# Minimum direct gap, effective hole mass and formation energy of crystals of space group I-4m2, a worked exercise

Consider the following 8 crystals of space group I-4m2. Their minimum direct gap, effective hole mass and formation energy were calculated using VASP 6.6.1 at the rSCAN level, and the results are given in the table.

\begin{tabular}{lrrr}
\hline
crystal & minimum direct gap (eV) & hole mass (mₑ) & formation energy (eV/atom) \\
\hline
Al3Sb2As & 1.3 & 0.211 & -0.36 \\
Al5As2P3 & 1.9 & 0.353 & -0.71 \\
MgCd2Te2S & 1.6 & 0.341 & -0.77 \\
Cd4HgSe5 & 0.6 & 0.165 & -0.64 \\
MgCd4Se5 & 1.3 & 0.317 & -0.89 \\
BeCd2Te2S & 1.3 & 0.293 & -0.56 \\
ZnCd4Se5 & 1.1 & 0.237 & -0.75 \\
Si3Ge5Sn2 & 0.3 & 0.088 & 0.08 \\
\hline
\end{tabular}

No crystal in the table exceeds the effective hole mass of Al5As2P3, which is 0.353 mₑ, and none falls below that of Si3Ge5Sn2, which is 0.088 mₑ. Crystals with a larger effective hole mass tend, on the whole, to have a larger minimum direct gap as well. Compare ZnCd4Se5 with Al3Sb2As: ZnCd4Se5 has the larger effective hole mass, 0.237 mₑ as against 0.211 mₑ, and yet its minimum direct gap (1.1 eV) is smaller than that of Al3Sb2As (1.3 eV).